The table below lists the band gaps of 14 crystals of space group Pm that contain nitrogen, which we calculate with PBE in GPAW. The mean atomic mass is given by the formula and is not a calculated result.

```
crystal       mean atomic mass (u)  band gap (eV)
Hf3Si3N8                      52.3            2.2
Zr2Si3GeN8                    32.2            2.0
Zr3Si3N8                      33.6            1.9
ZrSiGeN4                      35.4            1.9
Ti3Si3N8                      24.3            1.8
HfSi2Ge2SnN8                  43.6            1.7
HfGe5N8                       46.7            1.4
V3Bi3N8                       63.7            0.8
V3Sb3N8                       45.0            0.7
AlGa5Sb3N3                    65.2            0.0
TaNb4C2N3                     61.9            0.0
ZrHfTi2N2                     65.6            0.0
GaIn3As2N2                    74.0            0.0
In4As2PN                      81.8            0.0
```

Crystals with a larger band gap tend to have a lower mean atomic mass, though the relation is not strict. The tendency does not hold for Hf3Si3N8 and Ti3Si3N8. With 2.2 eV against 1.8 eV, Hf3Si3N8 has the larger band gap, yet its mean atomic mass is higher: 52.3 u against 24.3 u. Along the series Ti3Si3N8 1.8 eV, Zr3Si3N8 1.9 eV, Hf3Si3N8 2.2 eV, in which a single element descends its group, each step raises the band gap. Splitting the table, we find a mean band gap of 1.9 eV for the 6 crystals that contain silicon and of 0.4 eV for the rest. The calculations do not establish that all of these crystals can be made. Several of them exist only in theory.